Young's modulus and Debye temperature of crystals that contain zinc, calculated values

For 9 crystals that contain zinc, the Young's modulus and Debye temperature given below were calculated at the SevenNet-l3i5 level using SevenNet.

| crystal | Young's modulus (GPa) | elastic Debye temperature (K) |
|---|---|---|
| ZnGaInTe4 (I-4) | 38.53 | 172 |
| ZnCd3Te2SeS (Pm) | 39.43 | 179 |
| ZnCd5Se5S (Pm) | 41.14 | 188 |
| Zn4TeSe2S (I-42m) | 57.37 | 240 |
| ZnCdO2 (Pmc2_1) | 74.28 | 291 |
| Li4NbZn3O8 (R-3m) | 78.44 | 388 |
| LaZnPt4 (Cmmm) | 104.37 | 204 |
| ZnO (zinc blende) | 106.99 | 388 |
| NbZn3 (Cu3Au type) | 113.70 | 313 |

Averaged over the 3 crystals that contain oxygen, the Debye temperature is 356 K. For the remaining crystals the mean is 216 K. Young's modulus and Debye temperature broadly go together in this set, with a higher Young's modulus usually matched by a higher Debye temperature. The tendency does not hold for LaZnPt4 compared with ZnCdO2. Although the Young's modulus of LaZnPt4 is higher, 104.37 GPa as opposed to 74.28 GPa, its Debye temperature of 204 K is lower than the 291 K of ZnCdO2.